For 8 crystals of three elements, the table gives the volume per atom and density of states near the Fermi level as calculated with PBEsol. The calculations were run in GPAW.

| crystal | structure | volume per atom (Å³) | DOS within 0.2 eV of the Fermi level (states/eV per atom) |
|---|---|---|---|
| NbMoN2 | P-6m2 | 10.10 | 0.4 |
| KCuF3 | cubic perovskite | 12.88 | 0.3 |
| NbWMo2 | Imm2 | 15.87 | 0.5 |
| VGaGe2 | P3m1 | 19.01 | 0.7 |
| Ni2AgSn2 | P3m1 | 16.60 | 0.4 |
| AgSbSe2 | P4/mmm | 22.64 | 0.3 |
| Mo2AsP | P-6m2 | 14.97 | 0.4 |
| Al5RhW2 | P4/mmm | 14.81 | 0.6 |

Of the crystals in the table, AgSbSe2 has the largest volume per atom, at 22.64 Å³, and NbMoN2 has the smallest, at 10.10 Å³. For these crystals, the volume per atom does not follow the density of states near the Fermi level in any clear way. Among the crystals, 3 contain molybdenum. Their mean volume per atom is 13.65 Å³, compared with 17.19 Å³ for the remaining ones.